### Calculated work function, surface energy and mean nearest-neighbour distance of films with (10-10) faces that contain aluminium

In this round I calculated work function, surface energy and mean nearest-neighbour distance for 11 films with (10-10) faces that contain aluminium using VASP with PBE, and I list the values here.

```
crystal         crystal structure    film  work function (eV)  surface energy (J/m²)  mean nearest-neighbour distance (Å)
MgAl(10-10)                  R-3m   6.2 Å                3.94                    0.7                               2.8638
Al(10-10)                P6_3/mmc   7.4 Å                4.10                    0.8                               2.8386
Zr2AlN(10-10)            P6_3/mmc   5.6 Å                4.06                    1.9                               2.3480
ZrAlNi(10-10)               P-62m  11.9 Å                3.70                    2.1                               2.5574
Al5Mo(10-10)               P6_322  12.8 Å                4.05                    1.9                               2.6984
Al2Si(10-10)            CdI2 type  22.2 Å                4.19                    0.8                               2.7067
YAlNi(10-10)                P-62m  18.1 Å                3.03                    1.5                               2.6612
Ti2AlC(10-10)            P6_3/mmc  13.3 Å                3.70                    2.6                               2.2690
AlCu(10-10)                  R-3m   4.8 Å                4.41                    1.0                               2.4913
TaAl(10-10)                  R-3m   6.7 Å                4.18                    1.9                               2.7750
Al2InN3(10-10)              P-3m1  13.1 Å                4.46                    2.7                               1.9881
```

As far as I can see, the mean nearest-neighbour distance tends to run against the surface energy: where the surface energy is higher, the mean nearest-neighbour distance is usually smaller. The trend fails for Al5Mo(10-10) and AlCu(10-10). Al5Mo(10-10) leads in surface energy, 1.9 J/m² to 1.0 J/m², and yet its mean nearest-neighbour distance of 2.6984 Å is larger than the 2.4913 Å of AlCu(10-10). The surface energy ranges from 0.7 J/m² for MgAl(10-10) to 2.7 J/m² for Al2InN3(10-10).